The table below lists the volume per atom, Poisson's ratio, longitudinal speed of sound and Debye temperature of 6 crystals of three elements, all calculated with PW91 in SIESTA 5.4.2.

```json
[
  {"crystal": "KBiTe2 (R-3m)", "volume per atom (Å³)": 37.845, "Poisson's ratio": 0.2802, "longitudinal speed of sound (km/s)": 3.0, "elastic Debye temperature (K)": 162},
  {"crystal": "GaAlSb2 (P3m1)", "volume per atom (Å³)": 30.342, "Poisson's ratio": 0.2500, "longitudinal speed of sound (km/s)": 4.3, "elastic Debye temperature (K)": 260},
  {"crystal": "Hg2SeS (R3m)", "volume per atom (Å³)": 28.884, "Poisson's ratio": 0.3855, "longitudinal speed of sound (km/s)": 3.1, "elastic Debye temperature (K)": 145},
  {"crystal": "CaGa2Se4 (I-4)", "volume per atom (Å³)": 27.223, "Poisson's ratio": 0.2908, "longitudinal speed of sound (km/s)": 3.2, "elastic Debye temperature (K)": 192},
  {"crystal": "Al4As3P (Cm)", "volume per atom (Å³)": 23.064, "Poisson's ratio": 0.2536, "longitudinal speed of sound (km/s)": 6.2, "elastic Debye temperature (K)": 417},
  {"crystal": "MgSnN2 (R3m)", "volume per atom (Å³)": 14.837, "Poisson's ratio": 0.2888, "longitudinal speed of sound (km/s)": 6.1, "elastic Debye temperature (K)": 447}
]
```

- Here the two properties run against each other: where the longitudinal speed of sound is higher, the volume per atom is usually smaller.
- An exception appears with GaAlSb2 and Hg2SeS. Although GaAlSb2 has the higher longitudinal speed of sound (4.3 km/s against 3.1 km/s), its volume per atom of 30.342 Å³ is larger than the 28.884 Å³ of Hg2SeS.
- Of all the crystals listed, KBiTe2 has the largest volume per atom, 37.845 Å³, while MgSnN2 has the smallest, 14.837 Å³.